**Calculated density of states near the Fermi level, formation energy and mean nearest-neighbour distance for crystals that contain lanthanum**

For 8 crystals that contain lanthanum, the density of states near the Fermi level, formation energy and mean nearest-neighbour distance were calculated with PBEsol using VASP. The values are given below. Unlike the other columns, the mean atomic mass is taken from the formula rather than from the calculations.

| crystal | DOS within 0.2 eV of the Fermi level (states/eV per atom) | formation energy (eV/atom) | mean atomic mass (u) | mean nearest-neighbour distance (Å) |
|---|---|---|---|---|
| KLaSi4 (Pmmm) | 0.33 | −0.2418 | 48.39 | 2.6597 |
| LaCd (CsCl type) | 1.28 | −0.3095 | 125.66 | 3.3416 |
| La2Tl (P6_3/mmc) | 1.54 | −0.3316 | 160.73 | 3.2979 |
| La2Hg (P6_3/mmc) | 1.36 | −0.3476 | 159.47 | 3.2575 |
| LaAlPb (I4_1md) | 0.38 | −0.4024 | 124.36 | 2.9092 |
| LaGe2 (I4/mmm) | 0.51 | −0.4572 | 94.72 | 2.5577 |
| La2NiSi6 (Amm2) | 0.35 | −0.5415 | 56.11 | 2.4954 |
| La2Ga4NiPd (Amm2) | 0.67 | −0.7105 | 90.23 | 2.6305 |

In terms of density of states near the Fermi level, La2Tl comes out on top with 1.54 states/eV per atom, and KLaSi4 at the bottom with 0.33 states/eV per atom. Mean atomic mass and density of states near the Fermi level follow each other loosely: the crystals with a higher mean atomic mass are mostly those with a higher density of states near the Fermi level. A counterexample is given by LaAlPb and La2Ga4NiPd. Although LaAlPb has the higher mean atomic mass (124.36 u against 90.23 u), a lower density of states near the Fermi level is obtained for it (0.38 states/eV per atom against 0.67 states/eV per atom). LaCd and LaAlPb have almost the same mean atomic mass (125.66 u and 124.36 u), but clearly differ in density of states near the Fermi level (1.28 states/eV per atom and 0.38 states/eV per atom).